The calculations cover 9 arsenic-doped crystals that contain silicon. They were run with PBEsol in VASP. The table collects the resulting change in volume per atom, substitution energy, distance to the site's neighbours and density of states near the Fermi level.

```
crystal,crystal structure,defect,change in volume (%),substitution energy (eV),mean distance to neighbours (Å),DOS within 0.4 eV of the Fermi level (states/eV per atom)
CoSi2,fluorite,"As-doped, cell of 24 atoms",0.9,0.80,2.31,0.316
TaSiC2,R3m,"As-doped, cell of 28 atoms",3.9,0.31,2.37,0.316
CoNi3Si8,I4/mmm,"As-doped, cell of 24 atoms",2.1,1.09,2.38,0.228
NiSi2,Immm,"As-doped, +2% biaxial strain in the (110) plane, cell of 24 atoms",1.0,0.75,2.42,0.293
RuSi,CsCl type,"As-doped, cell of 32 atoms",0.8,1.67,2.55,0.189
WSi2,I4/mmm,"As-doped, cell of 27 atoms",0.9,1.32,2.65,0.166
WMoSi4,P2_1/m,"As-doped, cell of 24 atoms",1.0,1.19,2.65,0.168
CoCuSi4,R-3m,"As-doped, +4.5% biaxial strain in the (0001) plane, cell of 24 atoms",0.5,0.46,2.66,0.340
La3Si2,P4/mbm,"As-doped, cell of 30 atoms",-0.1,-1.30,2.67,0.983
```

The largest distance to the site's neighbours in the table is that of As-doped La3Si2. The smallest is that of As-doped CoSi2. The distance to the site's neighbours and the change in volume per atom tend to move in opposite directions. A larger distance to the site's neighbours mostly comes with a smaller change in volume per atom. As-doped CoNi3Si8 and As-doped CoSi2 do not fit the tendency. As-doped CoNi3Si8 has a larger distance to the site's neighbours (2.38 Å, against 2.31 Å for As-doped CoSi2). Its change in volume per atom is larger all the same (2.1 %, against 0.9 %). The defect energies use the pure elements as the source and sink of atoms. The defects themselves are neutral.